Calculated with MACE-MPA-0 in MACE 0.3.16: formation energy, mean nearest-neighbour distance and density of 17 crystals that contain hafnium. Mean atomic masses come from the formulas, not from the calculations.

```
crystal              formation energy (eV/atom)  mean nearest-neighbour distance (Å)  mean atomic mass (u)  density (g/cm³)
HfTe (WC type)                            -0.63                               2.8822                   153            11.02
ZrHfSi4 (Amm2)                            -0.62                               2.5720                    64             6.45
HfTiNi6 (P-6m2)                           -0.47                               2.5168                    72             9.68
HfSnS4 (Cm)                               -0.77                               2.4795                    71             4.57
HfCo2MoSi2 (Pmn2_1)                       -0.70                               2.3940                    75             9.32
Hf4AlN3 (P6_3/mmc)                        -1.44                               2.3322                    98            11.91
K2HfPbO4 (P-3m1)                          -1.70                               2.3121                    66             5.86
HfNbCN (R3m)                              -1.15                               2.2504                    74            10.71
Hf3TiNb2N6 (P-3m1)                        -1.54                               2.2126                    71            10.60
Hf3NbO8 (P4/mmm)                          -3.37                               2.1843                    63             9.67
Hf3MoN2 (Amm2)                            -1.07                               2.1659                   110            12.44
Hf2Ti2CN (Pm)                             -0.97                               2.1589                    80             9.25
Hf2Al3C2N3 (Imm2)                         -0.90                               2.1286                    50             8.01
Ca2ZrHfO6 (P4mm)                          -3.37                               2.0972                    45             5.11
Zr2HfTaO8 (I-42m)                         -3.36                               2.0352                    56             8.10
BaHfAl2O6 (Imm2)                          -3.07                               2.0023                    47             6.84
Zr2HfSiO8 (Pm)                            -3.25                               1.9709                    43             6.07
```

HfTe has the largest mean nearest-neighbour distance in the table, 2.8822 Å. Zr2HfSiO8 has the smallest, 1.9709 Å. As a rule, where the mean nearest-neighbour distance is larger, the formation energy is higher too. K2HfPbO4 and Hf2Al3C2N3 go against this. K2HfPbO4 has the larger mean nearest-neighbour distance (2.3121 Å against 2.1286 Å), yet its formation energy is lower: -1.70 eV/atom against -0.90 eV/atom. Likewise, Hf3NbO8 does not follow the rule when set against BaHfAl2O6. Its mean nearest-neighbour distance is larger (2.1843 Å against 2.0023 Å), but its formation energy is lower (-3.37 eV/atom against -3.07 eV/atom). Similar mean nearest-neighbour distance does not mean similar formation energy. For Hf2Al3C2N3 and Ca2ZrHfO6, the mean nearest-neighbour distance is 2.1286 Å and 2.0972 Å, the formation energy -0.90 eV/atom and -3.37 eV/atom.